The table below lists the band gaps of 11 crystals that contain oxygen, calculated with PBEsol+D3(BJ) in GPAW. The crystal structures were relaxed beforehand with PBE. Note on the mean atomic mass: it follows from the composition and is not an output of the calculations.

| crystal | band gap (eV) | mean atomic mass (u) |
|---|---|---|
| InSbTe2O2 (Cmmm) | 0.00 | 87 |
| Mg2B2O5 (P-1) | 4.93 | 17 |
| Li8H6BrClO6 (Pm) | 4.47 | 12 |
| In2CO (R-3m) | 0.00 | 64 |
| ZnCd3O4 (P-43m) | 0.00 | 58 |
| SnC2O6 (C222) | 1.96 | 27 |
| Mg2Zn2SiGeO8 (Imm2) | 2.24 | 29 |
| CaSb2O6 (P-31m) | 2.51 | 42 |
| MgI2O6 (P2_1) | 3.36 | 42 |
| GeO2 (rutile) | 1.12 | 35 |
| MgO (P4_2/mnm) | 3.26 | 20 |

On the whole, the band gap tends to fall as the mean atomic mass rises. MgI2O6 and SnC2O6 go against this tendency. MgI2O6 has the higher mean atomic mass (42 u against 27 u), yet its band gap is larger (3.36 eV against 1.96 eV). Averaged over the 4 crystals that contain magnesium, the band gap is 3.45 eV. The remaining crystals average 1.44 eV.